# Crystals that contain gallium: volume per atom and formation energy

The volume per atom and formation energy of 17 crystals that contain gallium were computed with PBE+D3 in CP2K 2026.2. The table collects the results. Unlike the other columns, the mean atomic mass comes from the formula, not from the calculations.

\begin{tabular}{lrrrr}
\hline
crystal & structure & volume per atom (Å³) & mean atomic mass (u) & formation energy (eV/atom) \\
\hline
AlGaSbAs & P3m1 & 26.64 & 73.35 & -0.241 \\
GaBPN & P3m1 & 11.87 & 31.38 & -0.475 \\
Al4GaAs5 & Imm2 & 23.31 & 55.23 & -0.475 \\
GaAlP2 & P3m1 & 20.63 & 39.66 & -0.565 \\
AlGa2InSb2As2 & Pm & 27.86 & 84.33 & -0.247 \\
Ga3AsP2 & Imm2 & 21.44 & 57.67 & -0.407 \\
Ga6As3P2N & P31m & 20.17 & 59.92 & -0.329 \\
Al2Ga3Sb3As2 & Imm2 & 27.12 & 77.83 & -0.245 \\
Ga3InP4 & Amm2 & 21.99 & 55.99 & -0.411 \\
GaGeSn2 & Cm & 23.60 & 94.94 & 0.070 \\
NaGaH4O4 & P2/m & 9.16 & 16.07 & -1.334 \\
Ga2InN3 & Cmc2\_1 & 13.03 & 49.38 & -0.332 \\
AlGaSbP & Pm & 24.93 & 62.36 & -0.279 \\
Lu3GaO6 & R3 & 12.77 & 69.06 & -3.106 \\
GaIn3As4 & P-43m & 27.74 & 89.23 & -0.268 \\
GaIn2P3 & P3m1 & 24.31 & 65.38 & -0.322 \\
GaIn3O6 & R3 & 12.36 & 51.02 & -1.610 \\
\hline
\end{tabular}

The volume per atom ranges from 9.16 Å³ for NaGaH4O4 to 27.86 Å³ for AlGa2InSb2As2. Where the volume per atom is larger, the formation energy is usually higher too. An exception is Al4GaAs5. Its volume per atom is larger than that of Ga6As3P2N (23.31 Å³ against 20.17 Å³), but its formation energy is lower: −0.475 eV/atom against −0.329 eV/atom. GaIn3As4 and GaGeSn2 are also an exception. GaIn3As4 has the larger volume per atom (27.74 Å³ against 23.60 Å³), yet its formation energy is lower (−0.268 eV/atom against 0.070 eV/atom). The mean volume per atom is 11.43 Å³ over the 3 crystals that contain oxygen and 22.47 Å³ over the remaining ones.